**Films that contain scandium: electron affinity, band gap and mean nearest-neighbour distance**

All values in this table were calculated with PBE, using Quantum ESPRESSO 7.5. It covers the electron affinity, band gap and mean nearest-neighbour distance of 8 films that contain scandium.

```
crystal         crystal structure                     film  electron affinity (eV)  band gap (eV)  mean nearest-neighbour distance (Å)
Lu2Sc3N5(010)                Immm                    9.2 Å                    3.21           0.18                               2.2222
ScInN2(010)                  Cmmm                   11.5 Å                    3.64           0.19                               2.2355
Sc2InN3(001)                    –  14 Å, In at the surface                    3.75           0.25                               2.2485
Sc4AlInN6(010)               Cmmm                   20.2 Å                    3.37           0.45                               2.1557
ScGaN2(11-20)                P3m1                    8.5 Å                    2.58           1.77                               1.9620
ScIn3O6(0001)                   –  10 Å, Sc at the surface                    4.51           1.94                               2.0938
ScInO3(0001)                  R-3                    4.8 Å                    3.27           2.10                               2.0305
Y2ScNbO7(010)                  Cm                    4.8 Å                    1.80           3.18                               1.9491
```

Of all entries, Y2ScNbO7(010) had the largest band gap (3.18 eV) and Lu2Sc3N5(010) the smallest (0.18 eV). In most cases, the crystals with the larger band gap showed the smaller mean nearest-neighbour distance.

Sc2InN3(001) and Lu2Sc3N5(010) went against this trend. Sc2InN3(001) had the larger band gap of the two (0.25 eV against 0.18 eV), yet its mean nearest-neighbour distance was larger: 2.2485 Å against 2.2222 Å. Averaged over the 3 crystals that contain oxygen, the band gap was 2.41 eV. For the rest it was 0.57 eV.